The following table holds 11 crystals that contain tungsten. For each of them the density and formation energy were calculated with MACE-MPA-0+D3(BJ), and the program used was MACE 0.3.16.

| crystal | density (g/cm³) | formation energy (eV/atom) |
|---|---|---|
| WMo3S8 (Pmm2) | 5.64 | -0.98 |
| WMo2S6 (Cm) | 5.96 | -0.98 |
| WMo3Se8 (Imm2) | 7.45 | -0.68 |
| WS2 (P6_3/mmc) | 7.65 | -0.96 |
| W4SeS7 (Cm) | 7.92 | -0.91 |
| W2SeS3 (Pmm2) | 8.12 | -0.85 |
| W2SeS3 (P-3m1) | 8.13 | -0.86 |
| W2SeS3 (P2/m) | 8.15 | -0.86 |
| W3MoTe4Se4 (Cm) | 9.03 | -0.36 |
| WSe2 (P6_3/mmc) | 9.18 | -0.59 |
| WTeSe (P6_3mc) | 9.64 | -0.33 |

The 7 crystals that contain sulfur have a mean formation energy of -0.91 eV/atom, the others one of -0.49 eV/atom. On the whole, the density is higher where the formation energy is higher, although this is a tendency and not a strict rule. WMo3Se8 and W2SeS3 (P-3m1) go against the tendency. Although the formation energy of WMo3Se8 is higher (-0.68 eV/atom versus -0.86 eV/atom), its density is lower than that of W2SeS3 (P-3m1) (7.45 g/cm³ versus 8.13 g/cm³).